rSCAN calculations in VASP 6.6.1 gave the maximum atomic spin moments listed here for 10 crystals that contain antimony. Relaxation of the structures had been done with PBE, ahead of the calculations listed here. The mean atomic mass came from the formula, not from the calculations.

```
crystal     structure  mean atomic mass (u)  max. spin moment of an atom (μB)
LaMnSbO        P4/nmm                 82.90                             4.005
CrSbN          P4/nmm                 62.59                             0.605
LuMn2Sb2        P-3m1                105.67                             4.111
LaFe2SbO6          R3                 46.84                             3.757
Li2Mn3SbO8       C2/m                 30.60                             3.721
LaCrSbO        P4/nmm                 82.17                             3.779
MnCo2Sb       Heusler                 73.64                             3.659
BaMnSbF        P4/nmm                 83.26                             4.089
MnCuSb          I-4m2                 80.08                             4.212
GdMn2Sb2        P-3m1                102.13                             6.827
```

The largest maximum atomic spin moment was found for GdMn2Sb2, at 6.827 μB. The smallest maximum atomic spin moment was that of CrSbN, at 0.605 μB. Where the mean atomic mass was higher, the maximum atomic spin moment was mostly larger too. The comparison of LaMnSbO with MnCuSb ran the other way. With 82.90 u against 80.08 u, LaMnSbO had the higher mean atomic mass, yet its maximum atomic spin moment of 4.005 μB was smaller than the 4.212 μB of MnCuSb. The tendency also failed for CrSbN compared with Li2Mn3SbO8: the mean atomic mass was 62.59 u for CrSbN and 30.60 u for Li2Mn3SbO8, so CrSbN had the higher mean atomic mass, but the maximum atomic spin moment of CrSbN (0.605 μB) was smaller than that of Li2Mn3SbO8 (3.721 μB). Of the crystals listed, 7 contain manganese. Their mean maximum atomic spin moment was 4.375 μB, that of the others 2.714 μB.